# Crystals of space group P4/mmm that contain carbon: heat capacity at 300 K, basal-plane Drude plasma energy, entropy at 298 K and c-axis thermal expansion coefficient at 300 K

The table below lists heat capacity at 300 K, basal-plane Drude plasma energy, entropy at 298 K and c-axis thermal expansion coefficient at 300 K for 9 crystals of space group P4/mmm that contain carbon. All values were calculated with PBEsol in VASP.

| crystal | isobaric heat capacity at 300 K (J/(K·mol of atoms)) | basal-plane Drude plasma energy (eV) | entropy at 298 K (J/(K·mol of atoms)) | c-axis thermal expansion coefficient at 300 K (×10⁻⁶/K) |
|---|---|---|---|---|
| Zr2CN | 19.46 | 5.9 | 17.3 | 5.9 |
| Hf2CN | 19.38 | 6.4 | 20.3 | 5.7 |
| ZrTaCN | 19.41 | 7.5 | 19.7 | 6.7 |
| Ti2CN | 17.83 | 5.8 | 13.2 | 6.2 |
| HfNbC2 | 18.88 | 5.9 | 18.3 | 5.4 |
| ZrTaC2 | 18.85 | 6.2 | 18.4 | 5.2 |
| HfTiCN | 18.91 | 5.9 | 17.2 | 6.4 |
| ZrHfC2 | 18.94 | 3.2 | 17.9 | 5.4 |
| HfTaCN | 19.40 | 8.0 | 21.2 | 6.4 |

HfTaCN has the highest basal-plane Drude plasma energy in the table, at 8.0 eV. ZrHfC2 has the lowest, at 3.2 eV. Sorting by basal-plane Drude plasma energy roughly sorts by entropy at 298 K too. A higher basal-plane Drude plasma energy mostly means a higher entropy at 298 K. HfTiCN and ZrHfC2 do not fit. With 5.9 eV against 3.2 eV, HfTiCN has the higher basal-plane Drude plasma energy. Its entropy at 298 K, 17.2 J/(K·mol of atoms), is nonetheless lower than that of ZrHfC2, 17.9 J/(K·mol of atoms). Moving down the group in Ti2CN 5.8 eV, Zr2CN 5.9 eV, Hf2CN 6.4 eV, the basal-plane Drude plasma energy increases every time.